Calculated elastic constant C11 and static permittivity for crystals that contain zirconium

This table gathers the elastic constant C11 and static permittivity of 16 crystals that contain zirconium, all computed at the PBEsol level with VASP 6.6.1.

```
crystal             C11 (GPa)  static relative permittivity
Zr3Ge3N8 (R-3m)         318.3                            33
Zr3Si3N8 (R3)           251.1                            21
Cs2ZrBr6 (Fm-3m)         17.2                             8
ZrTiCo2As2 (P-4m2)      298.3                            29
Ba2ZrO4 (I4/mmm)        231.1                            36
Mg4ZrSnO8 (F-43m)       202.5                            10
ZrHfO4 (P-4m2)          387.1                            55
Ba2ZrHfO6 (Fm-3m)       334.9                            52
ZrHfPb2O6 (R3m)         246.9                            50
ZrGeO4 (P-42_1m)        270.2                            42
Zr3N4 (I-43d)           117.5                            19
ZrSiO4 (F-43m)          125.5                             4
Ba3ZrSn2O9 (P-3m1)      282.1                            26
Mg2ZrO4 (I-42d)          88.7                            11
Zr2N2O (I4/mmm)         189.8                            15
ZrSiO4 (I-4m2)          324.5                            18
```

Of all the entries, ZrHfO4 shows the highest static permittivity and ZrSiO4 (F-43m) the lowest: 55 against 4. A higher static permittivity usually goes along with a higher elastic constant C11, although the pattern is not strict.

The trend fails for Ba2ZrO4 against ZrSiO4 (I-4m2): Ba2ZrO4 leads in static permittivity (36 against 18), but its elastic constant C11 is lower (231.1 GPa against 324.5 GPa). ZrHfPb2O6 and ZrTiCo2As2 form another exception: ZrHfPb2O6 has the higher static permittivity (50 against 29), yet its elastic constant C11 of 246.9 GPa is lower than the 298.3 GPa of ZrTiCo2As2. Those 3 crystals that contain hafnium average 52 in static permittivity, while the remaining ones average 21.